This table covers 11 crystals of space group Pmn2_1. Their volume per atom and density were calculated with rev-vdW-DF2 using Quantum ESPRESSO 7.5. Unlike the other columns, the mean atomic mass requires no calculation beyond the formula.

```
crystal	mean atomic mass (u)	volume per atom (Å³)	density (g/cm³)
PbO	111.6	19.234	9.755
Pb2TeSe	155.2	32.204	8.005
Sn2TeSe	111.0	29.911	6.162
SnO	67.4	19.286	5.799
Ge2TeSe	88.0	26.158	5.584
Sn2AsBr	98.1	29.402	5.538
MoTeO6	39.9	12.263	5.409
GeSnSeS	75.6	23.986	5.233
Ge2TeS	76.2	24.717	5.121
GeO	44.3	15.972	4.607
NbNCl	47.5	18.947	4.159
```

In this set the volume per atom is largest for Pb2TeSe (32.204 Å³) and smallest for MoTeO6 (12.263 Å³). The volume per atom and the mean atomic mass mostly rise together in this table. Compared with PbO, Ge2TeSe has a larger volume per atom, 26.158 Å³ against 19.234 Å³. Even so, its mean atomic mass of 88.0 u is lower than that of PbO, 111.6 u. With each step down the group, the volume per atom increases: Ge2TeSe 26.158 Å³, Sn2TeSe 29.911 Å³, Pb2TeSe 32.204 Å³.